# Volume per atom and density of selected crystals that contain aluminium

The table lists the volume per atom and density of 9 crystals that contain aluminium, calculated at the HSE06 level with VASP 6.6.1. The mean atomic mass listed in the table is derived from the composition rather than from the calculations.

| crystal | volume per atom (Å³) | density (g/cm³) | mean atomic mass (u) |
|---|---|---|---|
| GaAlAs2 (P4/mmm) | 18.6 | 5.50 | 61.6 |
| AlIn (P6/mmm) | 22.6 | 5.20 | 70.9 |
| Al2InAs3 (Imm2) | 24.6 | 4.44 | 65.6 |
| AlN (rock salt) | 8.2 | 4.16 | 20.5 |
| Al7InAs8 (F-43m) | 23.5 | 3.98 | 56.4 |
| TiAl (CsCl type) | 15.9 | 3.90 | 37.4 |
| TiAl3 (I4/mmm) | 15.6 | 3.42 | 32.2 |
| Al2GaP3 (Imm2) | 20.5 | 2.93 | 36.1 |
| Al2GaP3 (I-4m2) | 20.5 | 2.93 | 36.1 |

- In general, the mean atomic mass is higher where the volume per atom is larger, although the relation is not strict.
- One departure from the trend concerns Al2GaP3 (Imm2) and GaAlAs2: the volume per atom of Al2GaP3 (Imm2) is larger (20.5 Å³ versus 18.6 Å³), yet its mean atomic mass (36.1 u) is lower than that of GaAlAs2 (61.6 u).
- The 3 crystals that contain indium have a mean volume per atom of 23.6 Å³, compared with 16.6 Å³ for the remaining entries.